**Calculated substitution energy and change in volume per atom for indium-doped crystals**

The table lists 11 indium-doped crystals with their substitution energy and change in volume per atom. We calculated these values with MACE-MPA-0+D3(BJ), using MACE.

```
crystal     crystal structure                                                               defect  substitution energy (eV)  change in volume (%)
Cu2ZnSnS4               I-42m                                           In-doped, cell of 32 atoms                    -0.270                   0.0
Al2AsP                   P3m1                                           In-doped, cell of 36 atoms                     0.767                   1.1
Ga4As3P                  P3m1                                           In-doped, cell of 32 atoms                     0.624                   1.5
GaAlP2                  P-4m2                                           In-doped, cell of 32 atoms                     0.992                   1.7
CdGeAs2                 I-42d                                           In-doped, cell of 32 atoms                    -0.015                   1.7
MgZnCl4                  C2/m  In-doped, +1.6% biaxial strain in the (100) plane, cell of 36 atoms                     2.916                   1.8
TiZnO3                   C2/m                                           In-doped, cell of 30 atoms                    -0.176                   1.9
SiGe                     R-3m                                           In-doped, cell of 28 atoms                     0.937                   2.2
W2Mo2Se3S5                 Cm                                           In-doped, cell of 24 atoms                     3.821                   2.8
Si3Ge3N8                  P-6                                           In-doped, cell of 28 atoms                     2.635                   3.1
Sc3Al2GaN6                 Cm                                           In-doped, cell of 24 atoms                     2.975                   6.4
```

In most cases, the crystals with a larger change in volume per atom also have a higher substitution energy. The trend does not hold for In-doped TiZnO3 and In-doped Al2AsP. In-doped TiZnO3 has a change in volume per atom of 1.9 %, which is larger than the 1.1 % of In-doped Al2AsP. Its substitution energy of -0.176 eV is still lower than the 0.767 eV of In-doped Al2AsP.

The comparison of In-doped SiGe with In-doped MgZnCl4 gives another counterexample. For In-doped SiGe, the change in volume per atom is 2.2 %, and for In-doped MgZnCl4, it is 1.8 %. Despite the larger change in volume per atom, In-doped SiGe has a substitution energy of 0.937 eV, which is lower than the 2.916 eV of In-doped MgZnCl4. In-doped W2Mo2Se3S5 has the highest substitution energy in the table, at 3.821 eV. In-doped Cu2ZnSnS4 has the lowest, at -0.270 eV. All defects are neutral, and their energies are given for exchange of atoms with the pure elements.